Young's modulus and Fermi velocity across crystals that contain tantalum

Listed are 6 crystals that contain tantalum with their Young's modulus and Fermi velocity, as calculated with r2SCAN in the unnamed plane-wave code.

```
crystal          Young's modulus (GPa)  mean Fermi velocity (×10⁵ m/s)
TaW3 (Cmmm)                      334.6                           7.521
TaNbW2 (Cmm2)                    235.0                           5.889
TaMoN (P3m1)                     247.2                           5.805
TaAlNiIr (P4mm)                  293.6                           5.097
TaPd (P4/nmm)                    195.5                           4.784
TiTaAl2 (Pmmm)                   202.6                           4.647
```

TaW3 has the highest Young's modulus in the table, 334.6 GPa. The lowest Young's modulus, 195.5 GPa, belongs to TaPd. Where the Fermi velocity is higher, the Young's modulus is mostly higher as well. One exception is TaNbW2 compared with TaAlNiIr: its Fermi velocity is higher (5.889 ×10⁵ m/s against 5.097 ×10⁵ m/s), but its Young's modulus is lower (235.0 GPa against 293.6 GPa).